### Films with (010) faces that contain tellurium: electron affinity, mean nearest-neighbour distance, ionisation energy and band gap

Below are 10 films with (010) faces that contain tellurium. For each, the table gives electron affinity, mean nearest-neighbour distance, ionisation energy and band gap, calculated with PBEsol in GPAW.

| crystal | crystal structure | film | electron affinity (eV) | mean nearest-neighbour distance (Å) | ionisation energy (eV) | band gap (eV) |
|---|---|---|---|---|---|---|
| VNiTe4(010) | P2_1/m | 3.6 Å | 4.86 | 2.4687 | 5.04 | 0.18 |
| Cd5Te4Se(010) | R3m | 4.5 Å | 3.48 | 2.6827 | 5.43 | 1.95 |
| Hg6Te5Se(010) | Cm | 6.8 Å | 4.22 | 2.7277 | 4.98 | 0.75 |
| Bi3SbTe3S3(010) | Cm | 4.2 Å | 3.46 | 2.5994 | 5.10 | 1.64 |
| Pb3TeSe2(010) | C2/c | 13.2 Å | 4.14 | 2.9123 | 4.67 | 0.53 |
| GaCuTeSe(010) | Cc | 8.2 Å | 4.02 | 2.4137 | 5.04 | 1.01 |
| LiAuTe4(010) | P2/c | 8.8 Å | 3.65 | 2.6760 | 4.29 | 0.64 |
| Ge4Te2SeS(010) | Cm | 10.0 Å | 4.17 | 2.5527 | 4.76 | 0.59 |
| MnZnCdTe3(010) | Imm2 | 4.4 Å | 4.07 | 2.6192 | 4.70 | 0.63 |
| GeSnTeSe(010) | R3m | 4.2 Å | 3.93 | 2.6565 | 4.71 | 0.78 |

Compare the two ends. VNiTe4(010) shows the largest electron affinity, 4.86 eV. Bi3SbTe3S3(010) shows the smallest electron affinity, 3.46 eV. In most cases, the band gap is smaller when the electron affinity is larger. This is a tendency, not a law. Take Hg6Te5Se(010) and Pb3TeSe2(010). Hg6Te5Se(010) has the larger electron affinity, 4.22 eV against 4.14 eV. But its band gap is larger, 0.75 eV against 0.53 eV. Another case goes against the trend. Compare GaCuTeSe(010) with LiAuTe4(010). For electron affinity, GaCuTeSe(010) leads with 4.02 eV, while LiAuTe4(010) has 3.65 eV. For band gap, the order does not follow: GaCuTeSe(010) has 1.01 eV, LiAuTe4(010) has 0.64 eV, so the value for GaCuTeSe(010) is larger.